This table holds calculated values for 8 crystals with the cubic perovskite structure that contain oxygen. It gives their shear modulus, longitudinal speed of sound, lattice parameter a and Poisson's ratio. PET-MAD-S 1.6 in UPET 0.3.1 was used.

| crystal | shear modulus (GPa) | longitudinal speed of sound (km/s) | a (Å) | Poisson's ratio |
|---|---|---|---|---|
| BaTiO3 | 114.46 | 7.278 | 3.9936 | 0.224 |
| InWO3 | 97.84 | 6.205 | 3.9719 | 0.309 |
| SrZrO3 | 93.80 | 7.313 | 4.1434 | 0.252 |
| PbTiO3 | 96.76 | 6.071 | 3.9341 | 0.268 |
| BaZrO3 | 99.07 | 6.782 | 4.2023 | 0.233 |
| MoPbO3 | 56.70 | 5.455 | 3.9887 | 0.369 |
| SrHfO3 | 106.18 | 6.421 | 4.1155 | 0.238 |
| SrTiO3 | 114.76 | 8.017 | 3.9060 | 0.232 |

Crystals with a higher shear modulus mostly have a lower Poisson's ratio. One exception is InWO3. It has a higher shear modulus than SrZrO3 (97.84 GPa against 93.80 GPa), but a higher Poisson's ratio (0.309 against 0.252). Consider SrTiO3 0.232, SrZrO3 0.252, SrHfO3 0.238. One element goes down a group from each crystal to the next. The Poisson's ratio does not change in one direction. The Poisson's ratio is highest for MoPbO3 (0.369) and lowest for BaTiO3 (0.224).